Crystals that contain aluminium: effective hole mass and minimum direct gap

Calculated data: effective hole mass and minimum direct gap of 7 crystals that contain aluminium. Method: r2SCAN+rVV10. Program: VASP 6.6.1. Before these calculations, all structures had been relaxed with rev-vdW-DF2.

| crystal | structure | hole mass (mₑ) | minimum direct gap (eV) |
|---|---|---|---|
| TaAlPb2O6 | P4/mmm | 0.51 | 1.83 |
| Al2SeS | P-6m2 | 0.55 | 2.70 |
| YAlBN3 | Cmcm | 0.87 | 1.94 |
| AlInBN3 | Cmcm | 0.89 | 1.56 |
| AlGaBN3 | Cmcm | 0.92 | 2.76 |
| AlGa2B3N6 | R3 | 1.14 | 2.68 |
| Al2PN | P-6m2 | 1.31 | 1.28 |

For minimum direct gap, the top value is 2.76 eV, for AlGaBN3. The bottom value is 1.28 eV, for Al2PN. No clear trend connects effective hole mass with minimum direct gap for these crystals.